Calculated density, mean nearest-neighbour distance and formation energy for crystals of space group P-62m

The values in this table were calculated, not taken from elsewhere: density, mean nearest-neighbour distance and formation energy for 10 crystals of space group P-62m, from vdW-DF-cx runs in SIESTA.

\begin{tabular}{lrrr}
\hline
crystal & density (g/cm³) & mean nearest-neighbour distance (Å) & formation energy (eV/atom) \\
\hline
TaC & 13.320 & 2.1563 & -0.2012 \\
V3Au2TeS6 & 6.981 & 2.3826 & -0.8691 \\
Cs5NaSe3 & 4.083 & 3.2180 & -1.1780 \\
V3Ag2TeS6 & 5.461 & 2.4009 & -0.9313 \\
Rb5NaSe3 & 3.289 & 3.1547 & -1.0767 \\
K5NaSe3 & 2.409 & 3.0830 & -1.0563 \\
Na2V3TeS6 & 3.830 & 2.4550 & -1.1799 \\
TaP & 9.919 & 2.4255 & -0.3510 \\
TaN & 14.312 & 2.0815 & -1.6155 \\
V3Cu2TeS6 & 5.049 & 2.3462 & -0.8687 \\
\hline
\end{tabular}

The smallest mean nearest-neighbour distance belonged to TaN (2.0815 Å) and the largest mean nearest-neighbour distance to Cs5NaSe3 (3.2180 Å). There was a general tendency for a larger mean nearest-neighbour distance to go with a lower density. This did not hold for TaP compared with V3Cu2TeS6. With a larger mean nearest-neighbour distance of 2.4255 Å against 2.3462 Å, TaP still had a higher density, 9.919 g/cm³ against 5.049 g/cm³. I found a further exception in Cs5NaSe3 compared with K5NaSe3. The mean nearest-neighbour distance of Cs5NaSe3 was larger (3.2180 Å vs. 3.0830 Å), but the density of Cs5NaSe3 was higher (4.083 g/cm³ vs. 2.409 g/cm³). With only one element replaced by the next one down its group, the mean nearest-neighbour distance showed no steady trend (V3Cu2TeS6 2.3462 Å, V3Ag2TeS6 2.4009 Å, V3Au2TeS6 2.3826 Å).

These results said nothing about whether each crystal can actually be made. Some of them exist only on paper.